The 8 crystals of space group P1 that contain carbon in the table below are compared by their volume per atom and lattice parameter b, which were computed with GPAW at the PBEsol level. The column for mean atomic mass follows from the formula alone and is therefore not a calculated result.

| crystal | volume per atom (Å³) | mean atomic mass (u) | b (Å) |
|---|---|---|---|
| Si2GeC | 15.03 | 35 | 6.0559 |
| Ta3Al2SiC5 | 10.97 | 62 | 5.2674 |
| Ta4Nb2CN2 | 13.27 | 106 | 5.2967 |
| SiGeSnPb2C3 | 17.85 | 84 | 5.2776 |
| Si4GeC3 | 13.32 | 28 | 6.2558 |
| Ta2NbW3C5 | 11.38 | 97 | 5.3694 |
| Si6Ge3Sn2C | 20.58 | 53 | 6.7041 |
| SiGe2CN4O2 | 11.10 | 27 | 5.1288 |

Of all the crystals in the table, Si6Ge3Sn2C has the largest volume per atom at 20.58 Å³, while Ta3Al2SiC5 has the smallest volume per atom at 10.97 Å³. There is a tendency in the table for a larger lattice parameter b to go together with a larger volume per atom, even if not every crystal fits it. One exception can be seen when comparing Si4GeC3 with SiGeSnPb2C3. Although Si4GeC3 has the larger lattice parameter b (6.2558 Å against 5.2776 Å), its volume per atom of 13.32 Å³ is smaller than that of SiGeSnPb2C3, which is 17.85 Å³. Ta3Al2SiC5 and SiGeSnPb2C3 have nearly the same lattice parameter b (5.2674 Å and 5.2776 Å), but their volume per atom differs clearly, being 10.97 Å³ for Ta3Al2SiC5 and 17.85 Å³ for SiGeSnPb2C3.